**Results for films with (100) faces (mean nearest-neighbour distance, surface energy and work function)**

I calculated the mean nearest-neighbour distance, surface energy and work function of 10 films with (100) faces with PBE, using VASP, and the values are collected in the table below.

| crystal | crystal structure | film | mean nearest-neighbour distance (Å) | surface energy (J/m²) | work function (eV) |
|---|---|---|---|---|---|
| Zr2Au(100) | I4/mmm | 8.3 Å | 2.94 | 1.74 | 3.4 |
| Cu6Pt(100) | C2/m | 8.6 Å | 2.53 | 1.36 | 4.6 |
| TiW2(100) | Fmmm | 4.8 Å | 2.58 | 3.02 | 3.6 |
| Sc3In2N5(100) | C2/m | 14.0 Å | 2.20 | 2.14 | 5.0 |
| Ni2SiGe(100) | P2_1 | 14.0 Å | 2.36 | 0.56 | 4.6 |
| BiSbTe3(100) | Immm | 4.6 Å | 2.83 | 0.13 | 3.7 |
| Cs2ZrAsP(100) | Immm | 5.2 Å | 2.89 | 0.18 | 2.8 |
| TiTaRu2(100) | Pmma | 8.9 Å | 2.62 | 2.18 | 4.5 |
| ZnTeO4(100) | Pnma | 9.7 Å | 1.91 | 1.18 | 5.9 |
| AlCu3(100) | Pmmn | 6.4 Å | 2.59 | 1.28 | 4.7 |

The mean nearest-neighbour distance ranges from 1.91 Å for ZnTeO4(100) up to 2.94 Å for Zr2Au(100). I see a general trend: a larger work function usually comes with a smaller mean nearest-neighbour distance. Compare TiTaRu2(100) with TiW2(100). The work function of TiTaRu2(100) is 4.5 eV, that of TiW2(100) 3.6 eV, but the mean nearest-neighbour distance of TiTaRu2(100), 2.62 Å, is larger than that of TiW2(100), 2.58 Å.